Calculations with r2SCAN in VASP 6.6.1 give the effective electron mass and density for each of the 13 crystals of space group I-4 that contain sulfur in the table.

| crystal | electron mass (mₑ) | density (g/cm³) |
|---|---|---|
| In4SeC2S | 0.08 | 5.759 |
| Cd4TeSeS2 | 0.11 | 5.242 |
| CuAgHgSiS4 | 0.17 | 5.301 |
| Ga2HgS4 | 0.21 | 4.858 |
| In2CdS4 | 0.22 | 4.263 |
| InCu2BS4 | 0.23 | 4.529 |
| Ga2CdS4 | 0.24 | 3.952 |
| Al2HgS4 | 0.28 | 3.994 |
| Al2CdS4 | 0.29 | 3.080 |
| ScTlAg2S4 | 0.37 | 4.946 |
| Li2ZnSnS4 | 0.41 | 3.183 |
| SiGeS4 | 0.94 | 2.731 |
| Sc2CdS4 | 1.25 | 2.914 |

There is a general trend in the table. When the density is higher, the effective electron mass is in most cases smaller. Not every pair follows the tendency. ScTlAg2S4 has the higher density (4.946 g/cm³, compared with 4.263 g/cm³ for In2CdS4), yet its effective electron mass is larger (0.37 mₑ, compared with 0.22 mₑ).

The calculations say nothing about whether all of these crystals can be made. Some of them have so far only been described on paper.